### Calculated minimum direct gaps for crystals that contain sulfur

The table below lists minimum direct gaps for 14 crystals that contain sulfur, calculated with LDA in SIESTA 5.4.2. These calculations start from structures relaxed earlier with PBE+D3(BJ). The mean atomic mass column comes from the formulas, not from the calculations.

```
crystal    structure  mean atomic mass (u)  minimum direct gap (eV)
MgAu2SiS4     Pmn2_1                 71.82                    1.763
MoS2        P6_3/mmc                 53.36                    1.712
SnS2       CdI2 type                 60.94                    1.499
GaS              R3m                 50.89                    1.489
WSeS            Imm2                 98.29                    1.425
WMoTe2S2        P3m1                 99.85                    1.353
WMoSe3S         P3m1                 91.46                    1.111
ZrHfSeS3        P3m1                 74.14                    1.031
SnSeS             P1                 76.58                    0.842
Hf4SeS7         P3m1                 84.78                    0.770
ZrTiSeS5          Pm                 47.30                    0.555
AlPTe2S2          C2                 62.88                    0.355
ZnIn2S4          R3m                 60.47                    0.330
Sb2S3           R-3m                 67.94                    0.157
```

The minimum direct gap is largest for MgAu2SiS4, with 1.763 eV, and smallest for Sb2S3, with 0.157 eV. In this table I see no clear relation between mean atomic mass and minimum direct gap. A pair close in mean atomic mass but not in minimum direct gap is SnS2 and ZnIn2S4: mean atomic mass 60.94 u and 60.47 u, minimum direct gap 1.499 eV and 0.330 eV.